Computed band gaps for crystals that contain calcium

These are calculated values, not measured ones: band gaps for 10 crystals that contain calcium, computed with r2SCAN using the unnamed plane-wave code. The calculations do not produce the mean atomic mass. It is taken from the formula.

\begin{tabular}{lrrr}
\hline
crystal & structure & band gap (eV) & mean atomic mass (u) \\
\hline
Ca2C & antifluorite & 0.41 & 30.72 \\
Ca3MgF8 & Cmmm & 7.47 & 24.71 \\
Ca2P & antifluorite & 0.00 & 37.04 \\
CaNi2 & cubic Laves & 0.00 & 52.49 \\
Ca2ZnN2 & I4/mmm & 1.01 & 34.71 \\
CaPd2As2 & I4/mmm & 0.00 & 80.55 \\
CaSb2 & P2\_1/m & 0.00 & 94.53 \\
CaIn & CsCl type & 0.00 & 77.45 \\
CaCl2 & rutile & 5.92 & 36.99 \\
CaMoO4 & I4\_1/a & 3.81 & 33.34 \\
\hline
\end{tabular}

The band gap and the mean atomic mass tend to move in opposite directions in this table. CaCl2 has a larger band gap than Ca2C (5.92 eV vs. 0.41 eV), yet the mean atomic mass of CaCl2 is higher: 36.99 u vs. 30.72 u.